### Results for crystals that contain selenium: density and mean nearest-neighbour distance

The following table holds calculated density and mean nearest-neighbour distance for 14 crystals that contain selenium. The calculations used rev-vdW-DF2 and were run in Quantum ESPRESSO. The column of mean atomic mass follows from the chemical formula and was not calculated.

| crystal | structure | density (g/cm³) | mean atomic mass (u) | mean nearest-neighbour distance (Å) |
|---|---|---|---|---|
| ZrTiSe2S2 | P-3m1 | 4.52 | 60 | 2.562 |
| Mo2Te3Se | P-6m2 | 7.45 | 109 | 2.691 |
| SiSe2 | Ibam | 3.72 | 62 | 2.300 |
| MoSnSe2S2 | P-6m2 | 5.64 | 73 | 2.580 |
| Pd2TeSe3 | P2_1 | 7.49 | 96 | 2.575 |
| GeSe | R3m | 5.46 | 76 | 2.671 |
| Mo2Te2SeS | P3m1 | 6.99 | 93 | 2.573 |
| NbW2MoSe8 | Pmm2 | 7.87 | 99 | 2.549 |
| Ge4TeSeS2 | Pc | 4.94 | 70 | 2.527 |
| MgSnSe2 | P4mm | 4.59 | 75 | 2.680 |
| PdPtSe2S2 | P2_1 | 6.87 | 87 | 2.308 |
| W4TeSe4S3 | P3m1 | 8.75 | 106 | 2.508 |
| GeSe | P6_3mc | 5.22 | 76 | 2.574 |
| PtSnSe2S2 | P2/m | 6.58 | 89 | 2.485 |

The mean atomic mass does not follow the mean nearest-neighbour distance in any recognisable way within this table. For MoSnSe2S2 and Pd2TeSe3, the mean nearest-neighbour distance is almost the same (2.580 Å and 2.575 Å), while the mean atomic mass is 73 u for the first and 96 u for the second. Of the crystals in the table, Mo2Te3Se has the largest mean nearest-neighbour distance, 2.691 Å, and SiSe2 the smallest mean nearest-neighbour distance, 2.300 Å.